**Data on ionisation energy and band gap for films that contain magnesium**

Calculations with LDA in VASP 6.6.1 supplied the ionisation energy and band gap shown here for 16 films that contain magnesium. Geometries come from an earlier relaxation with PBE.

```
crystal           crystal structure                     film  ionisation energy (eV)  band gap (eV)
SrMg2N2(11-20)                P-3m1                    3.6 Å                     3.4            0.5
CaMg2BiAs(11-20)                  –  10 Å, As at the surface                     4.1            0.6
Na4MgTe2Cl2(100)             I4/mmm                    8.8 Å                     4.5            1.1
Mg2Sn2As3(11-20)                R3m                    8.1 Å                     4.7            0.4
CaMg2Bi2(11-20)               P-3m1                    4.8 Å                     4.8            1.2
MgSiN2(100)                  Pna2_1                   10.6 Å                     5.1            2.1
MgSn2O3(010)                 P2_1/m                    4.0 Å                     5.1            2.3
Mg2AsI(11-20)                   R3m                    8.8 Å                     5.3            1.2
MgCdTe2(11-20)                  R3m                    9.3 Å                     5.8            1.7
MgTe(110)               zinc blende                   11.5 Å                     6.0            2.3
MgZnSe2(10-10)               P6_3mc                   10.8 Å                     6.0            1.6
MgZnO2(11-20)                  P3m1                    6.6 Å                     6.2            2.1
MgBe3O4(11-20)                 P3m1                    7.2 Å                     6.3            3.9
MgSiO3(11-20)                   R3c                    4.9 Å                     6.6            3.1
MgSnO3(11-20)                   R-3                   10.7 Å                     7.1            1.2
MgGeO3(001)                    C2/m                   17.8 Å                     7.3            2.4
```

Among all entries, MgBe3O4(11-20) shows the largest band gap (3.9 eV) and Mg2Sn2As3(11-20) the smallest (0.4 eV). As a rule, though not always, the entries with a larger band gap also show a higher ionisation energy. Consider MgSn2O3(010) and MgSnO3(11-20). Although the band gap of MgSn2O3(010) is larger (2.3 eV against 1.2 eV), its ionisation energy is lower: 5.1 eV against 7.1 eV.